Calculated minimum direct gaps for crystals that contain chlorine

Here we compare minimum direct gaps for 11 crystals that contain chlorine. The values come from calculations with HSE06@PBE, run in GPAW. All structures come from an earlier relaxation with PBE. The calculations do not give the mean atomic mass. It follows directly from the formula.

| crystal | structure | minimum direct gap (eV) | mean atomic mass (u) |
|---|---|---|---|
| CsLiBrCl | R3m | 5.33 | 63.8 |
| Cs2Sr2I3Cl3 | P-4m2 | 4.95 | 92.8 |
| BaCl2 | fluorite | 6.86 | 69.4 |
| Li4BrCl3 | Cmmm | 6.57 | 26.8 |
| LaCl3 | P6_3/m | 6.58 | 61.3 |
| CaCl2 | Pnnm | 6.91 | 37.0 |
| Rb2ZrWCl6 | P-3m1 | 0.97 | 65.9 |
| BaHCl | P4/nmm | 4.58 | 57.9 |
| Na2SbH2Cl | Pm | 1.41 | 34.2 |
| K2PtCl6 | Fm-3m | 3.18 | 54.0 |
| NaCl | rock salt | 6.28 | 29.2 |

Compare the two ends. CaCl2 shows the largest minimum direct gap, 6.91 eV. Rb2ZrWCl6 shows the smallest minimum direct gap, 0.97 eV. In this table, mean atomic mass and minimum direct gap show no clear relation.